Crystals that contain arsenic: minimum direct gaps

The table lists the calculated minimum direct gaps of 12 crystals that contain arsenic, obtained with WC in SIESTA 5.4.2. The calculations use structures relaxed earlier with PBE. The mean atomic mass follows directly from the composition and is not a result of the calculations.

| crystal | structure | minimum direct gap (eV) | mean atomic mass (u) |
|---|---|---|---|
| AgBiAsI | P3m1 | 0.55 | 129.7 |
| CsY2AsC | P4mm | 0.36 | 79.5 |
| In6AsP5 | Cm | 0.20 | 76.6 |
| AlInAsP | P-4m2 | 0.85 | 61.9 |
| Ga2AsP | R3m | 0.75 | 61.3 |
| Ga6AsP5 | Cm | 1.02 | 54.0 |
| Al6BAs6P | Imm2 | 1.02 | 46.7 |
| Al2Ga2AsP3 | Cm | 1.21 | 45.2 |
| Al6AsP5 | Cm | 0.63 | 32.6 |
| Al3B3AsP5 | Pmm2 | 0.58 | 28.6 |
| Mg2As2O7 | C2/m | 2.87 | 28.2 |
| AlAsO4 | P3_121 | 3.67 | 27.7 |

AlAsO4 has the largest minimum direct gap in the table, at 3.67 eV, and In6AsP5 the smallest, at 0.20 eV. The minimum direct gap broadly runs against the mean atomic mass: crystals whose mean atomic mass is higher mostly have a smaller minimum direct gap.

Although the mean atomic mass of Ga6AsP5 is higher than that of Al3B3AsP5 (54.0 u against 28.6 u), its minimum direct gap is larger (1.02 eV against 0.58 eV). In the series Al6AsP5 0.63 eV, Ga6AsP5 1.02 eV, In6AsP5 0.20 eV, where one element moves down a group of the periodic table, the minimum direct gap does not change in one direction throughout. The minimum direct gap averages 0.78 eV among the 8 crystals that contain phosphorus and 1.86 eV among the rest.

Calculations of this kind do not show whether all of these crystals can be made, and some exist only on paper.